### Survey of densities of states near the Fermi level in crystals of two elements

This table brings together the densities of states near the Fermi level of 7 crystals of two elements. The numbers come from calculations with PBE in FLEUR MaX-R8.1. Before these calculations, all structures had been relaxed with PBEsol. Mean atomic masses are included for reference. They come from the formulas, not from the calculations.

```
crystal	DOS within 0.2 eV of the Fermi level (states/eV per atom)	mean atomic mass (u)
Li3Al2 (R-3m)	0.19	15.0
MgAl4 (P-1)	0.38	26.4
Ti3Ni5 (Im-3m)	1.16	54.6
FeCo7 (P4/mmm)	1.07	58.5
Sn6O (P-31m)	0.54	104.0
Al5Cu (P2/m)	0.38	33.1
Al3Cu (Cu3Au type)	0.35	36.1
```

Crystals with a higher density of states near the Fermi level mostly have a higher mean atomic mass as well, though the trend is not strict. An exception to this trend shows up with Ti3Ni5 and Sn6O. Although Ti3Ni5 has the higher density of states near the Fermi level of the two (1.16 states/eV per atom against 0.54 states/eV per atom), its mean atomic mass is lower, at 54.6 u against 104.0 u.